Each row is one of 19 crystals that contain carbon. The mean nearest-neighbour distance and formation energy come from calculations with LDA. The program was VASP 6.6.1.

| crystal | structure | mean nearest-neighbour distance (Å) | formation energy (eV/atom) |
|---|---|---|---|
| Hf2TiCN2 | P-3m1 | 2.196 | -1.797 |
| Ti2CN | Pmmn | 2.100 | -1.594 |
| Ti3V2C2N3 | R3m | 2.062 | -1.470 |
| Hf3Mo3C2N4 | P3m1 | 2.199 | -0.956 |
| Hf6AlSiC4 | P-6m2 | 2.338 | -0.914 |
| Zr4CdSnC2 | P-6m2 | 2.478 | -0.752 |
| Si4GeCN8 | R3m | 1.678 | -0.681 |
| Sc3CoC4 | Immm | 1.847 | -0.573 |
| TiMoC | P3m1 | 2.089 | -0.511 |
| TiWC | I-4m2 | 2.033 | -0.419 |
| NbSi7C8 | P3m1 | 1.892 | -0.149 |
| TaSi5C6 | P3m1 | 1.899 | -0.099 |
| WSi3C4 | P3m1 | 1.894 | 0.040 |
| Ru6CN2 | P312 | 2.028 | 0.220 |
| Si5Ge6C | P3m1 | 2.285 | 0.254 |
| Si5C | C2/m | 2.063 | 0.259 |
| HfSiSnC | P3m1 | 2.242 | 0.359 |
| B2TeC | I-42d | 1.833 | 0.457 |
| PdSiC | half-Heusler | 2.320 | 1.093 |

Zr4CdSnC2 has the largest mean nearest-neighbour distance in the table, at 2.478 Å. Si4GeCN8 has the smallest mean nearest-neighbour distance, at 1.678 Å. There is no clear link between mean nearest-neighbour distance and formation energy in this table. With 2.338 Å and 2.320 Å, Hf6AlSiC4 and PdSiC are nearly level in mean nearest-neighbour distance. In formation energy they differ clearly: -0.914 eV/atom against 1.093 eV/atom.

A calculation cannot show that a crystal can be made. Some of those listed exist only on paper.